# Crystals that contain zinc: density and volume per atom

Here are density and volume per atom for 14 crystals that contain zinc. None of these are measured. They were calculated with SevenNet-0 in SevenNet. The mean atomic mass does not depend on the method. It follows from the formula.

| crystal | density (g/cm³) | mean atomic mass (u) | volume per atom (Å³) |
|---|---|---|---|
| MgZnFe2F10 (C2) | 3.58 | 28.0 | 13.0 |
| Zn3CdS4 (P3m1) | 4.19 | 54.6 | 21.6 |
| ZnF2 (P4_2/mnm) | 4.68 | 34.5 | 12.2 |
| LiNbZnO4 (P4_122) | 4.70 | 32.7 | 11.6 |
| MgZnSn2As4 (I-4) | 4.73 | 78.3 | 27.5 |
| Zn2GeO4 (I-42d) | 5.02 | 38.2 | 12.6 |
| MgZnNi4O8 (I-4) | 5.20 | 32.3 | 10.3 |
| Zn5Te2Se3 (Imm2) | 5.25 | 81.9 | 25.9 |
| ZnCdCu2F8 (Cccm) | 5.29 | 38.1 | 12.0 |
| ZnCd2Te3 (Cmc2_1) | 5.48 | 112.2 | 34.0 |
| ZnHgTeSe (R3m) | 6.55 | 118.1 | 30.0 |
| Li2MgZnAg4 (R-3m) | 6.63 | 66.9 | 16.7 |
| ZnPdO2 (Pmna) | 6.67 | 50.9 | 12.7 |
| Mn3Zn2Cr3C2 (P-4m2) | 6.84 | 47.6 | 11.5 |

Volume per atom and mean atomic mass tend to go together. Where the volume per atom is larger, the mean atomic mass is usually higher too. MgZnFe2F10 and Mn3Zn2Cr3C2 are one exception. The volume per atom of MgZnFe2F10 is larger (13.0 Å³ against 11.5 Å³). But its mean atomic mass is lower (28.0 u against 47.6 u). ZnCd2Te3 has the largest volume per atom, at 34.0 Å³. MgZnNi4O8 has the smallest, at 10.3 Å³. Group the crystals. 3 of them contain tellurium, with a mean volume per atom of 30.0 Å³. The others give a mean of 14.7 Å³.